Computed minimum direct gap and volume per atom in crystals of space group I4/mmm

Shown below are 8 crystals of space group I4/mmm with their minimum direct gap and volume per atom. All values were calculated with rev-vdW-DF2 using Quantum ESPRESSO.

| crystal | minimum direct gap (eV) | volume per atom (Å³) |
|---|---|---|
| InCl | 1.631 | 33.59 |
| PbF4 | 2.085 | 15.03 |
| HgBr | 2.383 | 30.78 |
| HgF | 2.453 | 18.88 |
| HgCl | 2.938 | 27.78 |
| LiI | 4.116 | 31.72 |
| LiBr | 4.689 | 24.38 |
| LiCl | 5.670 | 20.13 |

Among these crystals, the volume per atom is largest for InCl and smallest for PbF4, at 33.59 Å³ and 15.03 Å³ respectively. Knowing the volume per atom of a crystal in this table says little about its minimum direct gap. Along LiCl 20.13 Å³, LiBr 24.38 Å³, LiI 31.72 Å³, one element changes down a single group, and each step brings a larger value of the volume per atom.